The minimum direct gap, volume per atom and density of some crystals that contain fluorine

We calculated the minimum direct gap, volume per atom and density of 13 crystals that contain fluorine with PBEsol. The calculations were run in VASP. The results are in the table. The column with the mean atomic mass needs no calculation. The formula is enough to find it.

| crystal | structure | minimum direct gap (eV) | volume per atom (Å³) | mean atomic mass (u) | density (g/cm³) |
|---|---|---|---|---|---|
| Tl2SnF6 | P-3m1 | 4.06 | 16.664 | 71.3 | 7.1 |
| AgBiF4 | Pmn2_1 | 2.12 | 14.166 | 65.5 | 7.7 |
| Na3SeO4F | I4/mcm | 3.54 | 13.008 | 25.7 | 3.3 |
| NaTl2RhF6 | Fm-3m | 1.68 | 15.143 | 64.9 | 7.1 |
| CsKH2F4 | I422 | 6.49 | 16.067 | 31.3 | 3.2 |
| SrF2 | fluorite | 6.97 | 15.987 | 41.9 | 4.3 |
| BaAlGaO3F2 | P-62c | 4.05 | 12.986 | 40.0 | 5.1 |
| AlH2F | P4/mmm | 3.78 | 10.470 | 12.0 | 1.9 |
| Ba2CdSe2F2 | P-4m2 | 1.89 | 24.230 | 83.3 | 5.7 |
| Rb2KInF6 | Fm-3m | 5.46 | 19.004 | 43.9 | 3.8 |
| In2SiF6 | Fm-3m | 3.65 | 16.271 | 41.3 | 4.2 |
| CsKHfF6 | P3m1 | 7.28 | 17.742 | 51.6 | 4.8 |
| K4HF3 | P4/mmm | 4.17 | 19.253 | 26.8 | 2.3 |

There is a trend in the table. Crystals with a higher mean atomic mass tend to have a higher density. An exception is Rb2KInF6. Its mean atomic mass is higher than that of BaAlGaO3F2, at 43.9 u against 40.0 u. Its density is lower, though, at 3.8 g/cm³ against 5.1 g/cm³.

Rb2KInF6 is less dense than BaAlGaO3F2 even with heavier atoms. Its volume per atom is larger. It is 19.004 Å³ for Rb2KInF6 and 12.986 Å³ for BaAlGaO3F2. Ba2CdSe2F2 and AgBiF4 are also an exception. Ba2CdSe2F2 has the higher mean atomic mass (83.3 u against 65.5 u), but its density is lower (5.7 g/cm³ against 7.7 g/cm³). Ba2CdSe2F2 has heavier atoms than AgBiF4, but it is less dense. The reason is that its atoms take up more room. The volume per atom is 24.230 Å³ for Ba2CdSe2F2 and 14.166 Å³ for AgBiF4. AgBiF4 has the highest density in the table, at 7.7 g/cm³. AlH2F has the lowest density, at 1.9 g/cm³.